Single layers, band gap and ionisation energy

The numbers in this table are calculated, not measured: band gap and ionisation energy for 9 single layers, from AM05 runs in Quantum ESPRESSO.

```
crystal  band gap (eV)  ionisation energy (eV)
HfSnS4            0.27                     6.5
ZrSnS4            0.22                     6.4
Zr3HfS8           1.02                     6.3
PtS2              1.80                     6.3
PtSe2             1.44                     5.7
MoSe2             1.60                     5.3
MoTe2             1.21                     4.9
PtTe2             0.81                     4.7
C                 0.00                     4.4
```

- The band gap runs from 0.00 eV for C up to 1.80 eV for PtS2.
- Knowing the ionisation energy here doesn't tell you much about the band gap.
- Mean band gap: 1.35 eV for the 3 crystals that contain platinum, 0.72 eV for all others.